Below are 12 crystals that contain tellurium with their volume per atom, bulk modulus and Poisson's ratio. We computed them with LDA, using SIESTA 5.4.2.

| crystal | volume per atom (Å³) | bulk modulus (GPa) | Poisson's ratio |
|---|---|---|---|
| Mg3CdTe4 (P-43m) | 33.0 | 41.25 | 0.358 |
| Pb4Te3Se (Pm-3m) | 31.7 | 51.65 | 0.258 |
| MoTeSe (R3m) | 21.9 | 55.28 | 0.217 |
| BiSbTe3 (P2/m) | 32.3 | 43.96 | 0.250 |
| HgCdTe2 (P4/mmm) | 26.7 | 66.73 | 0.325 |
| In3CuP2Te2 (P-4m2) | 27.0 | 63.49 | 0.319 |
| Hg6TeS5 (P31m) | 26.2 | 66.11 | 0.413 |
| GeTeSe (P3m1) | 24.2 | 48.88 | 0.408 |
| Mg3CdTe3Se (Pmm2) | 31.3 | 43.70 | 0.361 |
| GaAuTe2 (I-42d) | 29.2 | 61.08 | 0.360 |
| AlAgHg2Te4 (I-42m) | 31.5 | 53.81 | 0.366 |
| PtTe2 (Pa-3) | 24.0 | 110.36 | 0.365 |

We see no clear link between the volume per atom and the Poisson's ratio here. Across the table, the Poisson's ratio ranges from 0.217 for MoTeSe to 0.413 for Hg6TeS5. Compare Pb4Te3Se and AlAgHg2Te4. Their volume per atom is almost the same, 31.7 Å³ and 31.5 Å³, but the Poisson's ratio differs: 0.258 against 0.366.